Using VASP with r2SCAN+D3(BJ), we computed the maximum atomic spin moment and gap between filled and empty levels for a set of 12 point defects in crystals that contain oxygen, listed in the table that follows. The geometries used here come from an earlier relaxation with PBEsol.

<table>
<tr><th>crystal</th><th>crystal structure</th><th>defect</th><th>max. spin moment of an atom (μB)</th><th>gap between filled and empty levels (eV)</th></tr>
<tr><td>Cu2O</td><td>Pn-3m</td><td>P-doped, cell of 24 atoms</td><td>0.06</td><td>0.000</td></tr>
<tr><td>Ga2O3</td><td>R-3c</td><td>Zn-doped, cell of 40 atoms</td><td>0.11</td><td>0.000</td></tr>
<tr><td>Li2O</td><td>R-3m</td><td>Cd-doped, +1.6% biaxial strain in the (111) plane, cell of 24 atoms</td><td>0.17</td><td>0.000</td></tr>
<tr><td>MgZn4O5</td><td>Cm</td><td>Zn vacancy (site 3 of 4), cell of 29 atoms</td><td>0.27</td><td>0.000</td></tr>
<tr><td>InCuO2</td><td>R-3m</td><td>In vacancy, cell of 27 atoms</td><td>0.33</td><td>0.000</td></tr>
<tr><td>MgGa2O4</td><td>Imma</td><td>Mg vacancy, cell of 27 atoms</td><td>0.35</td><td>0.000</td></tr>
<tr><td>BaO2</td><td>I4/mmm</td><td>Lu-doped, cell of 24 atoms</td><td>0.48</td><td>1.577</td></tr>
<tr><td>Al2GaInO6</td><td>Cm</td><td>Al vacancy (4-fold site), cell of 29 atoms</td><td>0.55</td><td>0.296</td></tr>
<tr><td>Mg2GeSnO6</td><td>R3</td><td>Sn vacancy, cell of 39 atoms</td><td>0.57</td><td>0.000</td></tr>
<tr><td>Na3BiO4</td><td>Cmmm</td><td>25% N, −0.8% biaxial strain in the (001) plane</td><td>0.60</td><td>0.854</td></tr>
<tr><td>GeSn3O8</td><td>Immm</td><td>N-doped, cell of 24 atoms</td><td>0.62</td><td>1.541</td></tr>
<tr><td>BaSb2O6</td><td>P-31m</td><td>Sb vacancy, cell of 26 atoms</td><td>0.63</td><td>0.840</td></tr>
</table>

Sorting the table by maximum atomic spin moment shows that the gap between filled and empty levels mostly increases along with it, in the sense that a larger maximum atomic spin moment tends to go with a larger gap between filled and empty levels. An exception to this trend shows up with the Sb vacancy in BaSb2O6 and Lu-doped BaO2. Although the Sb vacancy in BaSb2O6 has the larger maximum atomic spin moment of the two (0.63 μB against 0.48 μB), its gap between filled and empty levels is smaller, at 0.840 eV against 1.577 eV. The Sb vacancy in BaSb2O6 stands out with the largest maximum atomic spin moment in the table (0.63 μB), and P-doped Cu2O has the smallest maximum atomic spin moment (0.06 μB).